GPAW was used with PBE to calculate maximum zone-centre phonon frequency without LO shift, band gap and volume per atom. The calculations cover 12 crystals of space group P-4m2. The table below gives the results.

| crystal | max. phonon at Γ, no LO shift (cm⁻¹) | band gap (eV) | volume per atom (Å³) |
|---|---|---|---|
| CdPbSe2 | 149.10 | 0.74 | 34.94 |
| ZnCdTe2 | 163.08 | 0.76 | 32.47 |
| InCuTe2 | 168.75 | 0.00 | 31.12 |
| In4Sb3As | 184.08 | 0.00 | 34.37 |
| MgCdTe2 | 247.54 | 1.41 | 35.10 |
| MgZnTe2 | 264.91 | 1.50 | 31.82 |
| MgZn2HgTe4 | 271.42 | 0.71 | 32.32 |
| AlGaBi2 | 275.36 | 0.00 | 33.30 |
| Mg2TeS | 292.89 | 1.69 | 28.22 |
| Mg4Te3S | 306.40 | 2.10 | 31.09 |
| SiGe2Pb | 339.11 | 0.00 | 27.04 |
| YNbO4 | 626.78 | 1.72 | 11.65 |

In this table, a larger volume per atom tends to go with a lower maximum zone-centre phonon frequency without LO shift. The tendency has exceptions. The tendency does not hold for every pair. For AlGaBi2, the volume per atom is larger than for InCuTe2 (33.30 Å³ and 31.12 Å³), but the maximum zone-centre phonon frequency without LO shift is higher (275.36 cm⁻¹ and 168.75 cm⁻¹). A further exception concerns MgCdTe2 and ZnCdTe2. Of the two, MgCdTe2 has the larger volume per atom: 35.10 Å³ compared with 32.47 Å³. Yet the maximum zone-centre phonon frequency without LO shift of MgCdTe2 is higher than that of ZnCdTe2: 247.54 cm⁻¹ compared with 163.08 cm⁻¹. Of the crystals in the table, 3 contain cadmium. Their mean maximum zone-centre phonon frequency without LO shift is 186.57 cm⁻¹. For the rest the mean is 303.30 cm⁻¹. The highest maximum zone-centre phonon frequency without LO shift in the table is that of YNbO4, 626.78 cm⁻¹. The lowest is that of CdPbSe2, 149.10 cm⁻¹.

Measured band gaps are usually larger than those calculated with PBE.